The table contains 14 crystals that contain hafnium together with their density and volume per atom, which were calculated with MACE-MPA-0 in MACE.

```
crystal             density (g/cm³)  volume per atom (Å³)
Hf2NbVN4 (Pmm2)               10.67                 10.84
HfTa5N6 (P-6m2)               14.87                 10.86
HfTa4C5 (Immm)                14.04                 11.38
HfIrRu2O8 (C2/m)               8.47                 11.44
ZrHfTi2O8 (I-4m2)              5.44                 12.54
Zr2HfC3 (P-3m1)                8.44                 13.01
HfNi2Si2 (I4/mmm)              8.57                 13.64
ZrHfZn2O6 (P4/mmm)             5.95                 13.86
HfNiSi4 (P2/c)                 6.40                 15.12
HfSi3O8 (P-4)                  3.02                 17.90
HfAl (Imma)                    9.04                 18.87
ZrHfTi2S8 (Pmm2)               3.87                 22.26
Na2Hf3Cl8 (R3m)                4.62                 23.90
HfTe2 (Pa-3)                   8.02                 29.92
```

The volume per atom ranged from 10.84 Å³ for Hf2NbVN4 to 29.92 Å³ for HfTe2. Crystals with a larger volume per atom tended to have a lower density. This did not hold for HfAl and ZrHfTi2O8. The volume per atom of HfAl was larger, 18.87 Å³ against 12.54 Å³, yet its density was higher, 9.04 g/cm³ against 5.44 g/cm³. HfAl was the denser of the two despite its larger volume per atom. This was because its mean atomic mass, 102.74 u, was higher than that of ZrHfTi2O8, 41.12 u. Although the volume per atom of HfTa4C5 (11.38 Å³) was very close to that of HfIrRu2O8 (11.44 Å³), the density was clearly different: 14.04 g/cm³ for HfTa4C5 and 8.47 g/cm³ for HfIrRu2O8.